**Table of band gaps for crystals that contain zirconium**

For 9 crystals that contain zirconium I computed the band gaps with r2SCAN+rVV10. The calculations were carried out in the unnamed code, and the table summarizes the results. Unlike the other columns, the mean atomic mass is not a result of the calculations but is fixed by the formula.

<table>
<tr><th>crystal</th><th>mean atomic mass (u)</th><th>band gap (eV)</th></tr>
<tr><td>ZrZnF6 (Fm-3m)</td><td>33.82</td><td>6.76</td></tr>
<tr><td>ZrO2 (rutile)</td><td>41.07</td><td>4.12</td></tr>
<tr><td>Zr2TiGeO8 (I-4)</td><td>35.91</td><td>3.65</td></tr>
<tr><td>Y2Zr2O7 (Fd-3m)</td><td>42.93</td><td>3.34</td></tr>
<tr><td>ZrHfSn2O8 (Pmmm)</td><td>52.93</td><td>2.77</td></tr>
<tr><td>ZrHfSi2C4 (Cm)</td><td>46.74</td><td>0.81</td></tr>
<tr><td>ZrTa6C7 (Immm)</td><td>90.07</td><td>0.00</td></tr>
<tr><td>ZrNi6Si4 (P-6m2)</td><td>50.52</td><td>0.00</td></tr>
<tr><td>ZrNbPb2O6 (Fm-3m)</td><td>69.45</td><td>0.00</td></tr>
</table>

As a rule, though not without exception, a crystal with a higher mean atomic mass has a smaller band gap here. An exception is ZrO2: its mean atomic mass of 41.07 u is higher than that of Zr2TiGeO8 (35.91 u), but its band gap is larger, 4.12 eV compared with 3.65 eV.